## Calculated band gaps of crystals that contain oxygen

Collected here are the band gaps of 12 crystals that contain oxygen, as obtained from G0W0@PBEsol calculations in VASP. Prior to the calculations reported here, each structure was relaxed with PBE. The mean atomic mass in the table is not a result of the calculations but follows from the formula.

| crystal | band gap (eV) | mean atomic mass (u) |
|---|---|---|
| Al2O3 (R-3c) | 8.51 | 20.4 |
| HfSi2O6 (C2) | 7.40 | 36.7 |
| NaAlO2 (R-3m) | 7.36 | 20.5 |
| Hf2GeO6 (C222) | 6.45 | 58.4 |
| Si3GeO8 (Cmmm) | 6.22 | 23.7 |
| SnSiO4 (F-43m) | 5.90 | 35.1 |
| ZrO2 (P4_2/nmc) | 5.61 | 41.1 |
| Hf2TiGeO8 (P1) | 4.93 | 50.5 |
| CdCO3 (R-3c) | 4.58 | 34.5 |
| ScAl2BiO6 (R3) | 3.90 | 40.4 |
| Ba2ScTaO6 (P4/mmm) | 2.56 | 59.7 |
| LaZnNO (P4/nmm) | 2.26 | 58.6 |

Of all the entries, Al2O3 reaches the largest band gap and LaZnNO the smallest band gap, at 8.51 eV and 2.26 eV respectively. Where the band gap is larger, the mean atomic mass is mostly lower. An exception to the tendency is found in Hf2GeO6 and CdCO3, where the band gap is larger for Hf2GeO6 (6.45 eV versus 4.58 eV) while the mean atomic mass of Hf2GeO6 is higher (58.4 u versus 34.5 u).